For this report I calculated the electronic permittivity and band gap of 6 crystals of four elements, using PBE in VASP 6.6.1, and the results are gathered in the table below.

| crystal | electronic relative permittivity | band gap (eV) |
|---|---|---|
| RbKGeF6 (P3m1) | 2.033 | 5.774 |
| Cs2Rb2BrCl3 (P4mm) | 2.722 | 4.572 |
| BaPbSeS (R3m) | 7.870 | 1.689 |
| MgSc4ZnO8 (F-43m) | 4.234 | 3.510 |
| Li2TaNbO6 (Amm2) | 3.299 | 3.378 |
| LiCNO (R3m) | 2.484 | 4.795 |

The data suggest that the electronic permittivity tends to decrease as the band gap increases, even if not every crystal follows this. MgSc4ZnO8 goes against this. Its band gap is larger than that of Li2TaNbO6 (3.510 eV against 3.378 eV), yet its electronic permittivity is higher (4.234 against 3.299). Measured band gaps are usually larger than those calculated with PBE.